### Films that contain phosphorus: electron affinity, surface energy, ionisation energy and minimum direct gap

The following table covers 8 films that contain phosphorus and gives their electron affinity, surface energy, ionisation energy and minimum direct gap as calculated with PBE in Quantum ESPRESSO 7.5.

| crystal | crystal structure | film | electron affinity (eV) | surface energy (J/m²) | ionisation energy (eV) | minimum direct gap (eV) |
|---|---|---|---|---|---|---|
| AlGaInP3(010) | Imm2 | 6.0 Å | 4.847 | 0.8 | 5.34 | 0.8 |
| Ga5SbP4(100) | Imm2 | 8.0 Å | 3.982 | 0.6 | 5.16 | 1.2 |
| Al5As4P(100) | Imm2 | 8.0 Å | 4.174 | 0.7 | 5.43 | 1.3 |
| AlB2P3(11-20) | P3m1 | 3.4 Å | 4.135 | 0.6 | 5.65 | 1.5 |
| AlGa2AsP2(11-20) | P3m1 | 7.9 Å | 4.095 | 0.7 | 5.34 | 1.5 |
| Al4InAs2P3(11-20) | R3m | 8.0 Å | 4.170 | 0.7 | 5.51 | 1.6 |
| Al2GaIn2P5(010) | Cm | 4.0 Å | 3.664 | 0.6 | 5.68 | 2.1 |
| Al3PN2(110) | Cmc2_1 | 10.1 Å | 3.426 | 1.2 | 5.62 | 2.5 |

AlGaInP3(010) tops the table in electron affinity with 4.847 eV. Al3PN2(110) sits at the bottom with 3.426 eV. Crystals with a larger electron affinity mostly have a smaller minimum direct gap. The trend fails for Al4InAs2P3(11-20) against Ga5SbP4(100): Al4InAs2P3(11-20) leads in electron affinity (4.170 eV against 3.982 eV), but its minimum direct gap is larger (1.6 eV against 1.2 eV).